Bulk modulus, volume per atom and maximum zone-centre phonon frequency without LO shift for a set of crystals that contain boron

For this report I calculated the bulk modulus, volume per atom and maximum zone-centre phonon frequency without LO shift of 17 crystals that contain boron, using GFN1-xTB in tblite, and the results are gathered in the table below. The calculations say nothing about whether all these crystals can be made, and a number of them exist only on paper.

| crystal | structure | bulk modulus (GPa) | volume per atom (Å³) | max. phonon at Γ, no LO shift (cm⁻¹) |
|---|---|---|---|---|
| In5BP6 | Cm | 73.07 | 23.55 | 532.6 |
| B7As2P3N2 | Imm2 | 187.51 | 10.55 | 880.2 |
| InB3P4 | I-42m | 120.16 | 15.18 | 633.0 |
| BAs | zinc blende | 157.91 | 13.06 | 702.9 |
| AlB5As2P4 | P3m1 | 128.21 | 13.89 | 917.9 |
| B4As2PN | P-42m | 186.39 | 10.95 | 814.7 |
| B6AsN5 | Cm | 299.29 | 7.15 | 1071.0 |
| B3PN2 | R32 | 62.28 | 11.98 | 1145.7 |
| AlB5As3N3 | Cm | 176.09 | 10.39 | 871.6 |
| B5SbP4 | Imm2 | 152.79 | 12.75 | 770.5 |
| B6AsN5 | P-62m | 129.19 | 9.78 | 1385.9 |
| B4PN3 | Cm | 287.23 | 7.43 | 1052.6 |
| AlB3AsP3 | P3m1 | 121.09 | 14.48 | 700.8 |
| B5SbAs2P2 | Imm2 | 151.63 | 13.24 | 753.0 |
| ScIn6BN8 | P-42m | 97.97 | 13.97 | 695.3 |
| B5P4N | R3m | 184.84 | 10.79 | 929.0 |
| B5P4N | Cm | 182.94 | 10.62 | 855.5 |

In most cases a higher bulk modulus goes with a smaller volume per atom. One exception concerns B4As2PN and B6AsN5 (P-62m). The bulk modulus is higher for B4As2PN (186.39 GPa) than for B6AsN5 (P-62m) (129.19 GPa), while the volume per atom of B4As2PN, at 10.95 Å³, is larger than that of B6AsN5 (P-62m), at 9.78 Å³. A further exception is found with AlB5As2P4 and B3PN2. Here AlB5As2P4 has the higher bulk modulus (128.21 GPa against 62.28 GPa), yet its volume per atom is larger than that of B3PN2 (13.89 Å³ against 11.98 Å³). For the 3 crystals that contain indium, the average bulk modulus comes to 97.07 GPa, against 171.96 GPa for the remaining crystals. Looking at the bulk modulus, the two ends of the range are B6AsN5 (Cm) at 299.29 GPa and B3PN2 at 62.28 GPa.